## Calculated volume per atom and Young's modulus for crystals that contain tellurium

So what we're looking at is volume per atom and Young's modulus for 16 crystals that contain tellurium, all calculated with Stillinger-Weber in LAMMPS. Some of these crystals exist only on paper, and calculations like these cannot tell us which of them can be made.

```json
[
  {"crystal": "Zn4CdTeS4", "structure": "R3m", "volume per atom (Å³)": 22.6, "Young's modulus (GPa)": 99.7},
  {"crystal": "Zn6TeSe2S3", "structure": "P3m1", "volume per atom (Å³)": 22.5, "Young's modulus (GPa)": 94.9},
  {"crystal": "Zn6Te3SeS2", "structure": "P-4m2", "volume per atom (Å³)": 24.7, "Young's modulus (GPa)": 88.0},
  {"crystal": "Zn4Cd6Te3SeS6", "structure": "P1", "volume per atom (Å³)": 25.4, "Young's modulus (GPa)": 81.7},
  {"crystal": "Zn5Te3Se2", "structure": "Cm", "volume per atom (Å³)": 26.1, "Young's modulus (GPa)": 78.5},
  {"crystal": "Zn4Te3Se", "structure": "Pm", "volume per atom (Å³)": 26.9, "Young's modulus (GPa)": 68.8},
  {"crystal": "Zn3CdTe3Se", "structure": "R3m", "volume per atom (Å³)": 28.2, "Young's modulus (GPa)": 66.2},
  {"crystal": "Cd2HgTeSeS", "structure": "C2", "volume per atom (Å³)": 28.6, "Young's modulus (GPa)": 61.7},
  {"crystal": "ZnCd2Hg3Te3S3", "structure": "Cm", "volume per atom (Å³)": 28.3, "Young's modulus (GPa)": 60.8},
  {"crystal": "Zn3CdTe4", "structure": "P3m1", "volume per atom (Å³)": 29.7, "Young's modulus (GPa)": 54.2},
  {"crystal": "ZnCd6Hg3Te8Se2", "structure": "C2", "volume per atom (Å³)": 32.0, "Young's modulus (GPa)": 51.7},
  {"crystal": "ZnCdHgTe3", "structure": "Cc", "volume per atom (Å³)": 31.9, "Young's modulus (GPa)": 47.3},
  {"crystal": "Zn3CdHg4Te8", "structure": "Cm", "volume per atom (Å³)": 31.6, "Young's modulus (GPa)": 46.6},
  {"crystal": "Hg6Te3SeS2", "structure": "P31m", "volume per atom (Å³)": 29.6, "Young's modulus (GPa)": 43.8},
  {"crystal": "Hg4Te3S", "structure": "P-43m", "volume per atom (Å³)": 31.3, "Young's modulus (GPa)": 42.9},
  {"crystal": "Hg7Te5SeS", "structure": "Cm", "volume per atom (Å³)": 31.5, "Young's modulus (GPa)": 42.3}
]
```

For Young's modulus, the two ends are Zn4CdTeS4 at 99.7 GPa and Hg7Te5SeS at 42.3 GPa. There's a tendency here in the other direction. Where the Young's modulus is higher, the volume per atom is usually smaller. If you compare ZnCd6Hg3Te8Se2 with Hg4Te3S, it goes against the trend. ZnCd6Hg3Te8Se2 has the higher Young's modulus (51.7 GPa against 42.9 GPa), and still its volume per atom (32.0 Å³) is larger than that of Hg4Te3S (31.3 Å³). Likewise for ZnCdHgTe3 and Hg6Te3SeS2: ZnCdHgTe3 comes with the higher Young's modulus (47.3 GPa versus 43.8 GPa), and still the volume per atom of ZnCdHgTe3 is larger than that of Hg6Te3SeS2, 31.9 Å³ as opposed to 29.6 Å³.